For 8 crystals of four elements, I calculated the band gap and effective electron mass with SCAN, using GPAW. The values are collected below. Before these calculations, the structures were relaxed with a different method, r2SCAN.

| crystal | structure | band gap (eV) | electron mass (mₑ) |
|---|---|---|---|
| BaCaZr2O6 | I-42m | 4.27 | 0.99 |
| Si3GeN4O2 | P1 | 4.85 | 0.49 |
| Sc3Zn2InO8 | R-3m | 3.47 | 0.36 |
| In2SiGeO7 | Cm | 3.07 | 0.32 |
| Zn2Ga3InO8 | R-3m | 2.53 | 0.24 |
| Al2GaInS6 | R3 | 2.10 | 0.19 |
| Mg2AlCuSe4 | I-42m | 1.91 | 0.18 |
| Mg2AlCuTe4 | I-42m | 1.84 | 0.17 |

The band gap and the effective electron mass broadly rise together. Crystals with a larger band gap mostly also have a larger effective electron mass. Compare Si3GeN4O2 with BaCaZr2O6. The band gap is 4.85 eV for Si3GeN4O2 and 4.27 eV for BaCaZr2O6, so it is larger for Si3GeN4O2, yet the effective electron mass of Si3GeN4O2, 0.49 mₑ, is smaller than the 0.99 mₑ of BaCaZr2O6. A mean band gap of 3.64 eV is found for the 5 crystals that contain oxygen, compared with 1.95 eV for the remainder.